## Table of calculated mean nearest-neighbour distance and band gap: crystals of space group C2/c

For 13 crystals of space group C2/c, the mean nearest-neighbour distance and band gap were calculated with PBE, using VASP. The results are given in the table below.

| crystal | mean nearest-neighbour distance (Å) | band gap (eV) |
|---|---|---|
| MgSiO3 | 1.7105 | 4.561 |
| MgTiO3 | 1.8519 | 3.913 |
| Bi2Se3O10 | 1.7867 | 3.260 |
| Ta2O5 | 1.9068 | 3.074 |
| CsBiO2 | 2.3337 | 2.353 |
| V2O5 | 1.7068 | 1.295 |
| Li5TiP3 | 2.4462 | 0.670 |
| HfNb3N4 | 2.2105 | 0.000 |
| TaNbW2 | 2.7917 | 0.000 |
| HfTaVC3 | 2.1797 | 0.000 |
| KCoS2 | 2.4515 | 0.000 |
| Ta3NbC4 | 2.2349 | 0.000 |
| RhRu2 | 2.6619 | 0.000 |

Taking the 6 crystals that contain oxygen as one group, their mean band gap is 3.076 eV. The remaining crystals have a mean of 0.096 eV. The band gap and the mean nearest-neighbour distance mostly move in opposite directions. A crystal with a larger band gap usually has a smaller mean nearest-neighbour distance. One exception: Li5TiP3 has a larger band gap than HfTaVC3 (0.670 eV against 0.000 eV), while the mean nearest-neighbour distance of Li5TiP3 is larger (2.4462 Å against 2.1797 Å).